Density and formation energy in crystals that contain gallium from calculations

For 12 crystals that contain gallium, the density and formation energy were calculated with PET-OMat-S+D3(BJ). The calculations were done in UPET. The table shows the results. The mean atomic mass depends only on the chemical formula. It is therefore not a calculated property.

```
crystal,density (g/cm³),formation energy (eV/atom),mean atomic mass (u)
Al2Ga5InP8 (Cm),3.81,-0.4038,47.82
Ga2Cu2SeS3 (C2),4.78,-0.5852,55.21
Ga2Cu2SeS3 (Pc),4.79,-0.5879,55.21
Ga5InSe4S2 (Cm),4.80,-0.5858,70.29
Ga5InAs3P3 (P3m1),4.82,-0.2986,65.09
Al3Ga2InSb6 (Pm),4.93,-0.0563,88.81
AlGaInSbAs2 (Pm),5.01,-0.1722,80.52
Ga7Sb3As3P (P1),5.29,-0.1981,79.22
Ga7InTe3Se5 (P3m1),5.30,-0.4191,86.28
AlGa2In3Sb6 (P3m1),5.37,-0.0305,103.45
AlGa2In3N6 (P3m1),6.15,-0.3954,49.58
YGaN2 (I4_1/amd),6.28,-0.9735,46.66
```

The table spans values of the formation energy from -0.9735 eV/atom to -0.0305 eV/atom. The top value is found for AlGa2In3Sb6. The bottom value is found for YGaN2. The columns for mean atomic mass and formation energy show a trend. The formation energy mostly increases as the mean atomic mass increases. One exception can be seen when Ga5InSe4S2 is compared with AlGa2In3N6. Ga5InSe4S2 has the higher mean atomic mass, 70.29 u against 49.58 u. But its formation energy is lower, -0.5858 eV/atom against -0.3954 eV/atom. The tendency also fails for Ga7InTe3Se5 and Ga5InAs3P3. Ga7InTe3Se5 has a mean atomic mass of 86.28 u, while Ga5InAs3P3 has 65.09 u. So Ga7InTe3Se5 has the higher mean atomic mass. Its formation energy is lower, though, with -0.4191 eV/atom against -0.2986 eV/atom for Ga5InAs3P3. Of the crystals in the table, 4 contain antimony. Their mean formation energy is -0.1143 eV/atom. The mean formation energy of all others is -0.5312 eV/atom.